Minimum optical phonon frequency and refractive index calculated for crystals of space group R-3

For 8 crystals of space group R-3 we calculated the minimum optical phonon frequency and refractive index with PBEsol, using the unnamed plane-wave code. The results are collected in the table below.

```
crystal    min. optical phonon at Γ (cm⁻¹)  long-wavelength refractive index
Ba2ScBiO6                               15                              2.28
Sr2ScBiO6                              −41                              2.22
Ca2ScBiO6                              108                              2.21
CdGeO3                                 108                              2.18
LiTaO3                                 116                              2.04
SrHfO3                                 114                              1.98
KNbO3                                  114                              1.96
CaZnC2O6                               129                              1.77
```

Values of the refractive index range from 1.77 for CaZnC2O6 to 2.28 for Ba2ScBiO6. The refractive index broadly decreases as the minimum optical phonon frequency increases across the table. This tendency is not without exceptions. LiTaO3 has a higher minimum optical phonon frequency than KNbO3 (116 cm⁻¹ against 114 cm⁻¹), yet its refractive index is higher (2.04 against 1.96). The 3 crystals that contain bismuth have a mean refractive index of 2.24, compared with 1.99 for the remainder. In the table, imaginary phonon frequencies are given as negative values. Their presence shows that the structure is not stable in this form. Not all of the crystals listed need be obtainable in practice. Calculations such as these do not address that question, and some of the structures exist only on paper.